Using VASP at the PBEsol level, we computed the volume per atom, formation energy and density of 17 crystals of space group Imm2 that contain antimony. The table collects these results. The mean atomic mass in the table is not a result of the calculations. It follows from the formula alone.

```
crystal         volume per atom (Å³)  mean atomic mass (u)  formation energy (eV/atom)  density (g/cm³)
Al4BSbAs4                       21.9                  54.0                      -0.220            4.091
Al4BSb2As3                      23.2                  58.7                      -0.094            4.203
AlIn2Sb2P                       29.4                  88.5                      -0.119            5.008
AlIn2Sb2As                      30.4                  95.8                      -0.125            5.228
BaSr3BiSb                       38.2                 121.8                      -0.805            5.297
K2La2BiSb                       35.5                 114.5                      -0.446            5.356
AlGa6Sb7                        28.7                  92.7                      -0.117            5.370
Ga5SbAs4                        23.8                  77.0                      -0.260            5.378
AlIn4Sb5                        33.5                 109.5                      -0.076            5.426
GaIn2Sb3                        32.5                 110.8                      -0.083            5.656
AlIn2Sb2N                       24.4                  85.7                      -0.045            5.824
GaB2Sb3                         21.0                  76.1                       0.298            6.022
AlGaAuSb3                       28.7                 109.8                       0.010            6.351
GaSbTe2Se                       26.5                 105.1                      -0.115            6.580
InSb2AsTe4Se2                   27.4                 110.2                      -0.025            6.671
InAu2Sb3                        27.3                 145.7                       0.003            8.852
NaLi2Lu3Rh3Sb3                  17.6                 103.0                      -0.737            9.726
```

Of the crystals in the table, BaSr3BiSb has the largest volume per atom, 38.2 Å³, and NaLi2Lu3Rh3Sb3 has the smallest, 17.6 Å³. Crystals with a higher mean atomic mass mostly have a larger volume per atom as well, although this is a tendency rather than a strict rule. The tendency does not hold for InAu2Sb3 and AlIn4Sb5. The mean atomic mass of InAu2Sb3 is higher, 145.7 u against 109.5 u, but its volume per atom, 27.3 Å³, is smaller than that of AlIn4Sb5, 33.5 Å³. The 3 crystals that contain boron have a mean volume per atom of 22.0 Å³, the others one of 28.9 Å³.